For 6 point defects in crystals that contain yttrium, the substitution energy, maximum gap near the Fermi level and maximum atomic spin moment were calculated with HSE06, using the unnamed code, and are listed below.

| crystal | crystal structure | defect | substitution energy (eV) | max. gap near the Fermi level (eV) | max. spin moment of an atom (μB) |
|---|---|---|---|---|---|
| Y3TaO7 | Cmcm | Hf-doped, cell of 44 atoms | 2.65 | 3.3 | 0.39 |
| Y2O3 | C2/m | Si-doped, cell of 45 atoms | 10.47 | 2.1 | 0.80 |
| YGaO3 | Pnma | Zn-doped, cell of 40 atoms | 3.60 | 4.6 | 0.21 |
| Y2C3N6 | C2/m | Ga-doped, cell of 33 atoms | 3.87 | 3.0 | 0.33 |
| Y2Si2O7 | P2_1/m | H-doped, cell of 44 atoms | 6.80 | 4.1 | 0.09 |
| YTaO4 | P2/c | Sr-doped, cell of 24 atoms | 5.52 | 5.1 | 0.23 |

The maximum atomic spin moment is largest for Si-doped Y2O3, at 0.80 μB, and smallest for H-doped Y2Si2O7, at 0.09 μB. Ordering the crystals by maximum gap near the Fermi level shows that the maximum atomic spin moment is generally smaller where the maximum gap near the Fermi level is larger. Sr-doped YTaO4 and H-doped Y2Si2O7 depart from this tendency. The maximum gap near the Fermi level of Sr-doped YTaO4 is larger (5.1 eV against 4.1 eV), but its maximum atomic spin moment is larger (0.23 μB against 0.09 μB).